# Crystals that contain cadmium: Poisson's ratio, longitudinal speed of sound and Debye temperature

The table lists the Poisson's ratio, longitudinal speed of sound and Debye temperature of 12 crystals that contain cadmium, calculated with SevenNet-0 in SevenNet 0.13.0.

```
crystal	Poisson's ratio	longitudinal speed of sound (km/s)	elastic Debye temperature (K)
CdPbTeSe (R3m)	0.3494	2.9	153
HgCdSe2 (P3m1)	0.3860	3.0	138
CdSnP2 (Amm2)	0.3799	3.8	188
CdO (wurtzite)	0.4020	4.2	224
Al3GaCd2S8 (C2)	0.2645	4.4	289
MgCdNF (P3m1)	0.3659	4.6	281
MgCd4O5 (Cm)	0.3880	4.7	267
MgZnCd3O5 (Cm)	0.3812	4.9	295
MgZn3Cd2O6 (R3)	0.3725	5.3	335
Mg2Zn3CdO6 (R3)	0.3561	5.9	398
MgBe8CdCu2 (P-4m2)	0.3431	6.2	469
Ti2ZnCdO6 (R3)	0.3688	6.3	426
```

Crystals with a higher longitudinal speed of sound tend to have a higher Debye temperature as well. MgCd4O5 and Al3GaCd2S8 go against this tendency. The longitudinal speed of sound of MgCd4O5 is higher (4.7 km/s against 4.4 km/s), while its Debye temperature is lower: 267 K against 289 K.